# Summary of minimum optical phonon frequency and mean nearest-neighbour distance for crystals that contain caesium

This memo collects calculated minimum optical phonon frequency and mean nearest-neighbour distance for 11 crystals that contain caesium. The calculations were run with PBEsol in VASP.

| crystal | min. optical phonon at Γ (cm⁻¹) | mean nearest-neighbour distance (Å) |
|---|---|---|
| CsRbCl2 (P-3m1) | 47.58 | 3.3309 |
| Cs3AgO (P6_3/mmc) | 21.80 | 3.0250 |
| Cs2SrSnCl6 (P4/mmm) | -54.38 | 2.9999 |
| Cs3HF2 (Immm) | 41.22 | 2.9840 |
| CsAuTe (Pmma) | 36.50 | 2.9804 |
| CsScSe2 (R-3m) | 62.19 | 2.9191 |
| CsIn2Ag2As3 (P-4m2) | -82.11 | 2.7871 |
| Cs2Cd2Br3F3 (R-3m) | -44.11 | 2.6793 |
| CsO (Immm) | 69.68 | 2.2048 |
| CsCuO2 (Cmcm) | 54.75 | 2.0968 |
| CsMo2BiO8 (P-3m1) | 23.54 | 1.9281 |

The largest mean nearest-neighbour distance in the table belongs to CsRbCl2 (3.3309 Å), and the smallest belongs to CsMo2BiO8 (1.9281 Å). Knowing the mean nearest-neighbour distance of a crystal in this table says little about its minimum optical phonon frequency. Cs3AgO and Cs2SrSnCl6 have nearly the same mean nearest-neighbour distance (3.0250 Å and 2.9999 Å), yet their values of minimum optical phonon frequency differ clearly: 21.80 cm⁻¹ and -54.38 cm⁻¹. For reading the phonon table: a negative frequency is an imaginary one, and its presence means that this form of the structure is not stable.